The table below collects the mean nearest-neighbour distance and formation energy for 15 crystals of four elements, computed with PET-OMat-S in UPET. Mean atomic mass is different: there is no calculation behind it, just the chemical formula.

```
crystal,mean nearest-neighbour distance (Å),formation energy (eV/atom),mean atomic mass (u)
Ba2NbAlSe6 (P4/mmm),2.74,-1.1475,86.84
ZrHfTi2Si4 (Pm),2.54,-0.8122,59.72
Nb2CrWN4 (Amm2),2.17,-0.7579,59.71
HfZnGa2N4 (I-42m),2.00,-0.6966,54.92
Mn3ZnSe3S (Pm),2.47,-0.4980,62.40
Ti3NbSi3Ge (Pm),2.60,-0.4610,49.17
Zn3Hg3SeS5 (P3m1),2.43,-0.4308,86.43
AlInAsP (Cc),2.46,-0.3914,61.92
PtSn3Se4S4 (C2/m),2.54,-0.3792,82.94
NbCo6Si2Ge4 (P-6m2),2.41,-0.3374,61.01
FeCu2SnS4 (I-42m),2.32,-0.3368,53.74
CoNiSiGe (P2_1),2.35,-0.3273,54.59
Sc2B2SbP3 (Fmm2),2.17,-0.1871,40.78
Ag2AuPdSn2 (P4/nmm),2.80,-0.1827,126.09
Cu6HS2Cl (C2),1.96,-0.1338,48.19
```

Nothing in the table has a mean nearest-neighbour distance above that of Ag2AuPdSn2, 2.80 Å, or below that of Cu6HS2Cl, 1.96 Å. There's a trend here: go to a higher mean atomic mass and the mean nearest-neighbour distance tends to be larger too. Not every pair fits. With 61.01 u, NbCo6Si2Ge4 has a higher mean atomic mass than Ti3NbSi3Ge (49.17 u), and still its mean nearest-neighbour distance of 2.41 Å is smaller than that of Ti3NbSi3Ge, 2.60 Å.